Log entry, single layers: electron affinity, ionisation energy and band gap

We ran PBEsol calculations in VASP on 13 single layers and collected their electron affinity, ionisation energy and band gap in the table below. Keep in mind that the geometries were taken from a PBE+D3(BJ) relaxation done beforehand.

```json
[
  {"crystal": "ZrV2H2O6", "electron affinity (eV)": 5.085, "ionisation energy (eV)": 7.81, "band gap (eV)": 2.73},
  {"crystal": "SnO2", "electron affinity (eV)": 5.795, "ionisation energy (eV)": 8.43, "band gap (eV)": 2.64},
  {"crystal": "CdI2", "electron affinity (eV)": 3.927, "ionisation energy (eV)": 6.30, "band gap (eV)": 2.37},
  {"crystal": "GaSe", "electron affinity (eV)": 3.905, "ionisation energy (eV)": 5.88, "band gap (eV)": 1.97},
  {"crystal": "WS2", "electron affinity (eV)": 3.774, "ionisation energy (eV)": 5.70, "band gap (eV)": 1.92},
  {"crystal": "InS", "electron affinity (eV)": 4.555, "ionisation energy (eV)": 6.42, "band gap (eV)": 1.87},
  {"crystal": "MoS2", "electron affinity (eV)": 4.140, "ionisation energy (eV)": 5.93, "band gap (eV)": 1.79},
  {"crystal": "GeP", "electron affinity (eV)": 4.011, "ionisation energy (eV)": 5.60, "band gap (eV)": 1.59},
  {"crystal": "TiPbBr6", "electron affinity (eV)": 5.313, "ionisation energy (eV)": 6.78, "band gap (eV)": 1.47},
  {"crystal": "ZrHf2S6", "electron affinity (eV)": 5.278, "ionisation energy (eV)": 6.35, "band gap (eV)": 1.07},
  {"crystal": "P", "electron affinity (eV)": 4.234, "ionisation energy (eV)": 4.93, "band gap (eV)": 0.70},
  {"crystal": "BiSbTe2Se", "electron affinity (eV)": 4.449, "ionisation energy (eV)": 5.12, "band gap (eV)": 0.67},
  {"crystal": "CrGeTe3", "electron affinity (eV)": 4.665, "ionisation energy (eV)": 4.84, "band gap (eV)": 0.18}
]
```

Of all the entries, SnO2 has the highest ionisation energy, at 8.43 eV, and CrGeTe3 has the lowest, at 4.84 eV. The ionisation energy and the band gap mostly rise together here, with a few crystals out of step. An exception to watch for is TiPbBr6. Its ionisation energy of 6.78 eV is above the 5.88 eV of GaSe, and still its band gap (1.47 eV) is smaller than that of GaSe (1.97 eV). ZrHf2S6 and WS2 likewise do not follow the tendency. Although ZrHf2S6 has the higher ionisation energy of the two (6.35 eV versus 5.70 eV), ZrHf2S6 has a smaller band gap, with 1.07 eV versus 1.92 eV for WS2. Although CdI2 and ZrHf2S6 are close in ionisation energy (6.30 eV and 6.35 eV), they are well apart in band gap (2.37 eV and 1.07 eV).